Lattice parameter a and formation energy for a set of crystals of space group P-6m2 that contain sulfur

Calculations with PET-OMAD-S+D3(BJ) in UPET 0.3.1 give the lattice parameter a and formation energy for each of the 11 crystals of space group P-6m2 that contain sulfur in the table.

| crystal | a (Å) | formation energy (eV/atom) |
|---|---|---|
| WMo3S8 | 3.111 | −1.0758 |
| WMoS4 | 3.113 | −1.0578 |
| MoSeS | 3.169 | −0.8850 |
| WSeS | 3.175 | −0.7944 |
| Mo2Se3S | 3.200 | −0.7933 |
| W2Se3S | 3.205 | −0.6818 |
| WMoTe2S2 | 3.266 | −0.5107 |
| NaVSeS | 3.274 | −1.0865 |
| NaTaSeS | 3.376 | −1.1953 |
| NaNbSeS | 3.393 | −1.2516 |
| Al2SeS | 3.598 | −0.7388 |

No clear connection between the lattice parameter a and the formation energy can be read from this table. WMoTe2S2 and NaVSeS have nearly the same lattice parameter a (3.266 Å and 3.274 Å), but clearly different values of formation energy: −0.5107 eV/atom and −1.0865 eV/atom.